Covered here: 10 point defects in crystals that contain zinc, each with its defect formation energy, outward shift of the neighbours and maximum shift of a host atom as calculated by PBEsol in the unnamed code.

```json
[
  {"crystal": "ZnIn2Te4", "crystal structure": "I-4", "defect": "In vacancy (site 1 of 2), cell of 34 atoms", "defect formation energy (eV)": 2.83, "mean outward shift of neighbours (Å)": -0.485, "max. shift of a host atom (Å)": 0.508},
  {"crystal": "Zn3CdAs8", "crystal structure": "C222", "defect": "Zn vacancy (site 2 of 2), cell of 23 atoms", "defect formation energy (eV)": 1.90, "mean outward shift of neighbours (Å)": 0.006, "max. shift of a host atom (Å)": 0.081},
  {"crystal": "ScZn3AlO6", "crystal structure": "R3m", "defect": "O vacancy (site 6 of 6), cell of 32 atoms", "defect formation energy (eV)": 5.52, "mean outward shift of neighbours (Å)": -0.066, "max. shift of a host atom (Å)": 0.414},
  {"crystal": "Zn2CdHg3Se3S3", "crystal structure": "P31m", "defect": "Hg-on-Se antisite, cell of 36 atoms", "defect formation energy (eV)": 2.54, "mean outward shift of neighbours (Å)": 0.056, "max. shift of a host atom (Å)": 0.959},
  {"crystal": "ZnS", "crystal structure": "R3m", "defect": "S-on-Zn antisite (site 5 of 5), cell of 30 atoms", "defect formation energy (eV)": 5.43, "mean outward shift of neighbours (Å)": 0.118, "max. shift of a host atom (Å)": 0.215},
  {"crystal": "MgZn3O4", "crystal structure": "Cm", "defect": "Zn vacancy (site 3 of 3), −2.4% biaxial strain in the (11-20) plane, cell of 31 atoms", "defect formation energy (eV)": 5.64, "mean outward shift of neighbours (Å)": 0.132, "max. shift of a host atom (Å)": 0.149},
  {"crystal": "Zn4SeS3", "crystal structure": "P-43m", "defect": "S vacancy, cell of 31 atoms", "defect formation energy (eV)": 3.83, "mean outward shift of neighbours (Å)": -0.317, "max. shift of a host atom (Å)": 0.318},
  {"crystal": "MgZn2Te3", "crystal structure": "Imm2", "defect": "Te vacancy (next to 2 Mg and 2 Zn), cell of 29 atoms", "defect formation energy (eV)": 3.00, "mean outward shift of neighbours (Å)": -0.328, "max. shift of a host atom (Å)": 0.868},
  {"crystal": "Zn3Al2SnO8", "crystal structure": "Cm", "defect": "O vacancy (site 8 of 8), cell of 27 atoms", "defect formation energy (eV)": 4.12, "mean outward shift of neighbours (Å)": -0.111, "max. shift of a host atom (Å)": 0.271},
  {"crystal": "ZnCu", "crystal structure": "R-3m", "defect": "Cu-on-Zn antisite, cell of 32 atoms", "defect formation energy (eV)": -0.14, "mean outward shift of neighbours (Å)": -0.020, "max. shift of a host atom (Å)": 0.037}
]
```

At 5.64 eV, the defect formation energy of the Zn vacancy in MgZn3O4 is the highest listed. The Cu-on-Zn antisite in ZnCu sits at the other end with -0.14 eV. Here, outward shift of the neighbours and defect formation energy show no consistent connection. Crystals that contain oxygen, 3 in all, reach a mean defect formation energy of 5.09 eV. The remaining ones come to 2.77 eV.